### Point defects in crystals that contain gallium: change in volume per atom and distance to the site's neighbours

For 19 point defects in crystals that contain gallium, I give the change in volume per atom and distance to the site's neighbours below. These are calculated values, obtained with PBE as implemented in VASP.

| crystal | crystal structure | defect | change in volume (%) | mean distance to neighbours (Å) |
|---|---|---|---|---|
| AlGaO3 | Cm | 16.7% Ge | 2.398 | 1.90 |
| GaAl3N4 | Pm | C-doped, cell of 32 atoms | 1.058 | 1.98 |
| Al2GaInN4 | P-42m | 6.25% Zn | 0.508 | 2.06 |
| Ga2InN3 | R3 | 16.7% O | 2.952 | 2.15 |
| Ga3InN4 | Amm2 | 16.7% Pb, −0.5% biaxial strain in the (010) plane | 3.886 | 2.21 |
| CaGaN | P4/nmm | Hf-doped, cell of 24 atoms | -3.452 | 2.25 |
| AlGa2N3 | Cm | 8.33% S | 6.541 | 2.30 |
| Ga2BP3 | Pm | Zn-doped, cell of 24 atoms | -0.747 | 2.31 |
| GaP | I-4m2 | Ge-doped, +1.2% biaxial strain in the (001) plane, cell of 32 atoms | 0.502 | 2.44 |
| Ga4InAs4P | Cm | 8.33% Zn | -0.403 | 2.45 |
| Ga4BiSb3 | P-4m2 | P-doped, cell of 32 atoms | -2.176 | 2.47 |
| Al2Ga2InSb5 | R3m | 6.67% Ge | -1.769 | 2.51 |
| Al2GaInSb2As2 | Pm | 12.5% S, +1.2% biaxial strain in the (001) plane | -0.606 | 2.62 |
| Al2GaSb2As | P3m1 | Sn-doped, cell of 24 atoms | -0.004 | 2.65 |
| Al5GaSb6 | Cm | 6.67% Si | 0.164 | 2.68 |
| GaInSe2 | P4/mmm | P-doped, cell of 32 atoms | -0.719 | 2.69 |
| Ga2SbAs | P-4m2 | In-doped, cell of 32 atoms | 1.357 | 2.74 |
| Ta3Ga2 | P4/mbm | Pb-doped, cell of 30 atoms | 2.105 | 2.81 |
| GaIn3As4 | R3m | Te-doped, cell of 32 atoms | 2.459 | 2.86 |

I find the largest distance to the site's neighbours for Te-doped GaIn3As4 (2.86 Å) and the smallest for AlGaO3 with 16.7% Ge (1.90 Å). The change in volume per atom does not follow the distance to the site's neighbours in any clear way here. For the 6 entries that contain nitrogen, the mean distance to the site's neighbours comes to 2.16 Å. For the others it is 2.55 Å. I note that AlGa2N3 with 8.33% S and Zn-doped Ga2BP3 are close in distance to the site's neighbours, 2.30 Å versus 2.31 Å, yet far apart in change in volume per atom, 6.541 % versus -0.747 %.